**Substitution energy and distance to the site's neighbours for a set of point defects in crystals that contain tungsten**

For 17 point defects in crystals that contain tungsten, the table shows the substitution energy and distance to the site's neighbours. These were obtained from r2SCAN calculations in VASP 6.6.1.

```
crystal  crystal structure                      defect  substitution energy (eV)  mean distance to neighbours (Å)
HfWO4                 Cmmm  Ta-doped, cell of 24 atoms                     -3.66                            2.021
WMoO6                 P4mm  Ta-doped, cell of 32 atoms                     -1.42                            1.930
NbW2           cubic Laves  Hf-doped, cell of 24 atoms                     -1.03                            3.144
TaWMoP3               P3m1  Zr-doped, cell of 24 atoms                     -0.74                            2.584
W3MoN4               P-6m2   C-doped, cell of 24 atoms                     -0.47                            2.186
NbCuWMo              F-43m  Pd-doped, cell of 32 atoms                     -0.42                            2.750
WMo2             CdI2 type  Zr-doped, cell of 27 atoms                     -0.11                            2.795
TiTaWN3               P3m1   O-doped, cell of 24 atoms                     -0.06                            2.240
W7Mo                  C2/m  Zr-doped, cell of 24 atoms                      0.04                            2.796
ZrW2           cubic Laves   V-doped, cell of 24 atoms                      0.11                            2.669
TiAl6W                C2/m  Hf-doped, cell of 48 atoms                      0.30                            2.815
ThWB4                 Cmmm  La-doped, cell of 24 atoms                      0.38                            2.927
Ir3W              P6_3/mmc  Pt-doped, cell of 24 atoms                      0.44                            2.756
HfW2           cubic Laves  Sc-doped, cell of 24 atoms                      0.71                            3.185
Ti3WSi4               Pmm2  Mn-doped, cell of 32 atoms                      1.02                            2.699
BaWO4               I4_1/a  Nb-doped, cell of 24 atoms                      1.21                            1.859
W2MoSi6               Fmmm  In-doped, cell of 27 atoms                      2.32                            2.704
```

- The substitution energy ranges from -3.66 eV for Ta-doped HfWO4 to 2.32 eV for In-doped W2MoSi6.
- Knowing the substitution energy of a crystal here says little about its distance to the site's neighbours.
- Among the crystals, 3 contain oxygen. Their mean substitution energy is -1.29 eV, against 0.18 eV for the rest.

The defect energies assume exchange of atoms with the pure elements. The defects are neutral.